The table covers 15 point defects in crystals that contain nickel. For each one it lists the distance to the site's neighbours and change in volume per atom, as calculated in UPET with PET-OMAD-S.

```
crystal     crystal structure                                            defect  mean distance to neighbours (Å)  change in volume (%)
NiSi2                  I4/mmm  25% Au, −0.75% biaxial strain in the (001) plane                            2.523                  7.48
Co2NiS4                spinel                        Sb-doped, cell of 28 atoms                            2.454                  5.76
LaNiBN                 P4/nmm                                             25% F                            2.494                  3.05
Co2NiSi6                P-3m1                                          4.17% In                            2.455                  2.03
Ni2PtIrSi4                 Pm     25% Pd, −1% biaxial strain in the (100) plane                            2.626                  1.76
NiPd2PtGe4                 Pm                                            25% As                            2.543                  1.25
NiAs                   Cmc2_1                        Sb-doped, cell of 36 atoms                            2.554                  1.16
Ni2Si                    Pnma                                            25% Al                            2.448                  1.09
NiSi                     Pnma                        Cu-doped, cell of 32 atoms                            2.490                  0.61
Al4Ni3Pt                   R3                                            25% Ga                            2.686                  0.28
Al3Ni                    Pnma                                          8.33% Ga                            2.720                  0.15
NbAl2Ni                 I-4m2                                            20% Ta                            2.725                 -0.13
CoNi2Si6                P-3m1                                          12.5% Fe                            2.288                 -0.47
Ni3Cu3Sb2               P-4m2                                          12.5% Si                            2.539                 -2.05
SrNi2As2               I4/mmm      25% P, +3% biaxial strain in the (001) plane                            2.226                 -2.08
```

Knowing the change in volume per atom of a crystal here tells you little about its distance to the site's neighbours. The change in volume per atom runs from -2.08 % for SrNi2As2 with 25% P up to 7.48 % for NiSi2 with 25% Au.